The table lists the band gaps of 8 crystals that contain hafnium, calculated with GLLB-SC in GPAW. The crystal structures were relaxed beforehand with PBE. The mean atomic mass is not a calculated result. It follows from the formula.

```
crystal    structure  mean atomic mass (u)  band gap (eV)
HfSi3O8           P3                 32.56            9.4
HfSiO4      I4_1/amd                 45.10            8.6
SrHfO3          Cmcm                 62.82            7.0
Sr2ZrHfO6       I4/m                 54.09            6.9
Zr2HfTiO8      P-42m                 44.73            5.7
ZrHfPb2O6     P4/mmm                 78.01            4.7
Ba2Hf2SO5       Pmmm                 74.37            4.3
HfPbS3          Pnma                 96.37            2.6
```

Where the mean atomic mass is higher, the band gap is mostly smaller. SrHfO3 and Zr2HfTiO8 do not fit. The mean atomic mass is higher for SrHfO3 (62.82 u against 44.73 u), while the band gap of SrHfO3 is larger (7.0 eV against 5.7 eV).

Of all entries, HfSi3O8 has the largest band gap, at 9.4 eV, and HfPbS3 the smallest, at 2.6 eV. HfSiO4 (mean atomic mass 45.10 u) and Zr2HfTiO8 (mean atomic mass 44.73 u) are close in mean atomic mass but differ clearly in band gap, 8.6 eV against 5.7 eV.